For 13 point defects in crystals that contain bromine I have computed the substitution energy, maximum gap near the Fermi level and distance to the site's neighbours with PBEsol, using GPAW. The results are collected in the table below.

```
crystal      crystal structure                                                              defect  substitution energy (eV)  max. gap near the Fermi level (eV)  mean distance to neighbours (Å)
Cs2BrCl                 P4/mmm  S-doped, +1.2% biaxial strain in the (001) plane, cell of 32 atoms                       3.2                               3.715                             3.87
Ba2BrClF2                 P4mm                                          Se-doped, cell of 24 atoms                       3.4                               3.526                             3.34
CsBr                 CsCl type                                          Se-doped, cell of 32 atoms                       3.1                               3.518                             3.69
Cs2IBr                  I4/mmm  S-doped, −0.8% biaxial strain in the (001) plane, cell of 32 atoms                       3.2                               3.358                             3.77
LiBr                  wurtzite                                          Cu-doped, cell of 36 atoms                       2.7                               2.845                             2.45
Sr2H2BrCl                 P4mm                                          Se-doped, cell of 24 atoms                       2.9                               2.587                             3.32
Ca2Br3Cl                    Pm                                          Bi-doped, cell of 24 atoms                       5.6                               2.435                             3.05
CsGeBr3                    R3m                                          Al-doped, cell of 35 atoms                      -0.4                               1.377                             2.58
Ge4P2BrCl                    –                                    S-doped, sheet, cell of 32 atoms                       1.2                               1.074                             2.32
Ge2PBr                       –                                   Si-doped, sheet, cell of 32 atoms                       1.1                               0.920                             2.46
WAsBr                        –                                    P-doped, sheet, cell of 36 atoms                      -0.2                               0.729                             2.45
CsRbInAgBr6              F-43m                                          Mg-doped, cell of 40 atoms                      -2.6                               0.364                             2.66
CuBr               zinc blende                                          Ni-doped, cell of 32 atoms                       1.0                               0.231                             2.38
```

The distance to the site's neighbours ranges from 2.32 Å for S-doped Ge4P2BrCl to 3.87 Å for S-doped Cs2BrCl. I find that distance to the site's neighbours and maximum gap near the Fermi level tend to rise together: where the distance to the site's neighbours is larger, the maximum gap near the Fermi level is usually larger as well. Consider Mg-doped CsRbInAgBr6 and Cu-doped LiBr. The distance to the site's neighbours is 2.66 Å for Mg-doped CsRbInAgBr6 and 2.45 Å for Cu-doped LiBr, so Mg-doped CsRbInAgBr6 has the larger distance to the site's neighbours. Its maximum gap near the Fermi level, however, is smaller: 0.364 eV, as against 2.845 eV. Although the distance to the site's neighbours of Cu-doped LiBr (2.45 Å) is close to that of Si-doped Ge2PBr (2.46 Å), their maximum gaps near the Fermi level differ markedly, at 2.845 eV and 0.920 eV.

I treat all defects as neutral, and I give their energies for atoms exchanged with the pure elements.